The ionisation energy, band gap and electron affinity of 8 single layers were computed in VASP at the SCAN level and are listed here. All calculations use structures previously relaxed with r2SCAN.

```
crystal   ionisation energy (eV)  band gap (eV)  electron affinity (eV)
Bi2S2O                      5.53            2.2                   3.380
Sb2S2O                      5.59            2.2                   3.397
Pt3Se4S2                    6.00            1.7                   4.323
SnPHO3                      6.43            4.6                   1.866
Sn2SeS3                     6.58            1.4                   5.209
Zr3TiS8                     6.67            1.1                   5.537
CdPb2Br6                    7.25            3.4                   3.881
PbBr2                       7.33            3.1                   4.267
```

At 4.6 eV, the band gap of SnPHO3 is the largest in the set, and at 1.1 eV, that of Zr3TiS8 is the smallest. Crystals with a larger electron affinity mostly have a smaller band gap. CdPb2Br6 and Bi2S2O run against this tendency: CdPb2Br6 has the larger electron affinity (3.881 eV against 3.380 eV), yet its band gap is larger, 3.4 eV against 2.2 eV. Pt3Se4S2 and PbBr2 have nearly the same electron affinity, 4.323 eV and 4.267 eV, but clearly different band gaps: 1.7 eV and 3.1 eV.